# Table of mean nearest-neighbour distance and density for crystals of space group P4/mmm that contain nitrogen

Calculated with r2SCAN in the unnamed code, the mean nearest-neighbour distance and density of 9 crystals of space group P4/mmm that contain nitrogen are set out below. The column of mean atomic mass follows directly from each formula rather than from the calculations.

| crystal | mean atomic mass (u) | mean nearest-neighbour distance (Å) | density (g/cm³) |
|---|---|---|---|
| Sc2AlN3 | 26.5 | 2.1206 | 4.2 |
| Y2InN3 | 55.8 | 2.3788 | 6.6 |
| Sc2BN3 | 23.8 | 1.8681 | 3.8 |
| Sc2InN3 | 41.1 | 2.2489 | 5.8 |
| HfInN2 | 80.3 | 2.3021 | 10.7 |
| NbMo3N4 | 54.6 | 2.1564 | 8.8 |
| Al2PN | 24.7 | 2.3005 | 3.3 |
| Sc2GaN3 | 33.6 | 2.1690 | 5.2 |
| MgZr2IN3 | 53.7 | 2.2971 | 5.7 |

Crystals with a higher density tend to have a higher mean atomic mass as well. Compare Sc2BN3 with Al2PN: the density is 3.8 g/cm³ for Sc2BN3 and 3.3 g/cm³ for Al2PN, so higher for Sc2BN3, whereas the mean atomic mass of Sc2BN3, 23.8 u, is lower than that of Al2PN, 24.7 u.

The lower density of Al2PN compared with Sc2BN3, despite its heavier atoms, comes from its larger volume per atom, 12.416 Å³ as opposed to 10.380 Å³. Density is mean atomic mass over volume per atom. The density ranges from 3.3 g/cm³ for Al2PN to 10.7 g/cm³ for HfInN2. Replacing one element by the next in its group raises the density each time: Sc2BN3 3.8 g/cm³, Sc2AlN3 4.2 g/cm³, Sc2GaN3 5.2 g/cm³, Sc2InN3 5.8 g/cm³. The 3 crystals that contain indium have a mean density of 7.7 g/cm³, against 5.2 g/cm³ for the rest.